Surface energy and maximum atomic spin moment for a set of films that contain cobalt

For 8 films that contain cobalt, the surface energy and maximum atomic spin moment given below were obtained from PBEsol calculations carried out in Quantum ESPRESSO.

\begin{tabular}{lrrrr}
\hline
crystal & crystal structure & film & surface energy (J/m²) & max. spin moment of an atom (μB) \\
\hline
MnFeCo2(110) & P4mm & 3.4 Å & 2.87 & 3.389 \\
NaCoF4(010) & Cmmm & 3.6 Å & 0.19 & 2.975 \\
FeCo5(11-20) & P-6m2 & 6.1 Å & 2.81 & 2.877 \\
CoNi2Pt3(110) & P4/mmm & 5.7 Å & 2.54 & 2.123 \\
CoRh(11-20) & WC type & 7.9 Å & 2.76 & 2.113 \\
FeCoB2(100) & Pmn2\_1 & 9.0 Å & 3.40 & 1.936 \\
Co2Ni(0001) & CdI2 type & 12.0 Å & 2.71 & 1.833 \\
CoCu3(110) & P4/mmm & 5.2 Å & 2.08 & 1.817 \\
\hline
\end{tabular}

The highest surface energy in the table belongs to FeCoB2(100) (3.40 J/m²), the lowest surface energy to NaCoF4(010) (0.19 J/m²). Maximum atomic spin moment and surface energy do not appear to be related in any clear way here. Averaged over the 3 crystals that contain iron, the surface energy is 3.03 J/m². For the remaining crystals the mean is 2.06 J/m².